**Density, Fermi velocity, density of states near the Fermi level and volume per atom of crystals of space group P2_1/m**

Ran 8 crystals of space group P2_1/m in the unnamed plane-wave code with PBEsol. The table lists the resulting density, Fermi velocity, density of states near the Fermi level and volume per atom.

\begin{tabular}{lrrrr}
\hline
crystal & density (g/cm³) & mean Fermi velocity (×10⁵ m/s) & DOS within 0.2 eV of the Fermi level (states/eV per atom) & volume per atom (Å³) \\
\hline
WMo & 15.0 & 7.40 & 0.52 & 15.51 \\
TiPt & 13.3 & 3.52 & 0.87 & 15.14 \\
TiW & 12.2 & 3.36 & 1.19 & 15.74 \\
AuSn & 12.2 & 9.70 & 0.41 & 21.49 \\
NbMo & 9.6 & 6.55 & 0.62 & 16.29 \\
FeCo & 8.7 & 3.13 & 0.91 & 10.92 \\
TiPd & 8.5 & 2.99 & 1.06 & 15.10 \\
TiMo & 7.7 & 3.29 & 1.13 & 15.51 \\
\hline
\end{tabular}

Trend: higher density of states near the Fermi level, lower Fermi velocity. It holds for most rows, not all. TiW is an exception with respect to FeCo. Its density of states near the Fermi level is higher (1.19 states/eV per atom against 0.91 states/eV per atom), but its Fermi velocity is higher (3.36 ×10⁵ m/s against 3.13 ×10⁵ m/s). Of these crystals, 4 contain titanium. Their densities of states near the Fermi level average 1.06 states/eV per atom, against 0.61 states/eV per atom for the others.